### Density of states near the Fermi level and distance to the site's neighbours of point defects in crystals that contain selenium

I run r2SCAN+rVV10 calculations in VASP for 20 point defects in crystals that contain selenium, and the table shows the resulting density of states near the Fermi level and distance to the site's neighbours.

```
crystal      crystal structure                                            defect  DOS within 0.4 eV of the Fermi level (states/eV per atom)  mean distance to neighbours (Å)
Cd2TeSe                 P4/nmm                                          6.25% Ga                                                       0.17                           2.9241
Pt4Se7S                     Pm                                          7.14% As                                                       0.17                           2.5073
TiMoSeS3                  P3m1                        In-doped, cell of 24 atoms                                                       0.20                           2.5764
ReMo3Se4S4                  Pm                                            25% Br                                                       0.20                           2.8611
PtSe2                CdI2 type                        Re-doped, cell of 27 atoms                                                       0.21                           2.5431
TaSnSe4                  P-3m1                        Sb-doped, cell of 24 atoms                                                       0.22                           2.7608
PtSeS                     P3m1                                             25% N                                                       0.23                           2.2339
NbMoTeSe3                 P3m1                        Fe-doped, cell of 24 atoms                                                       0.24                           2.5426
Pt2Se3S                   P3m1                                           3.7% Br                                                       0.26                           2.6595
NbW3Se8                  P-6m2                         I-doped, cell of 36 atoms                                                       0.27                           2.8083
Pt3Se5S                     R3                                            20% Bi                                                       0.28                           2.7276
Nb2WMoSe8                 Pmm2                        Br-doped, cell of 24 atoms                                                       0.28                           2.6907
TiMo3Te6Se2               P3m1                                          16.7% Sb                                                       0.29                           3.0141
HfTaSe4                  P-3m1                        Nb-doped, cell of 24 atoms                                                       0.33                           2.6342
TaWSe4                   P-6m2                        Mo-doped, cell of 24 atoms                                                       0.36                           2.5522
TaInSe2                  P-6m2                                            25% Ga                                                       0.37                           3.2819
TaSe2                CdI2 type  25% P, −2.25% biaxial strain in the (0001) plane                                                       0.37                           2.4491
NbWSe4                   P-3m1                                            25% Bi                                                       0.38                           2.8875
HfPtSe4                  P-3m1                                            25% Sb                                                       0.41                           2.6320
NiTeSe                    P3m1                        Co-doped, cell of 27 atoms                                                       0.43                           2.4465
```

I see no clear relation between the distance to the site's neighbours and the density of states near the Fermi level in this table.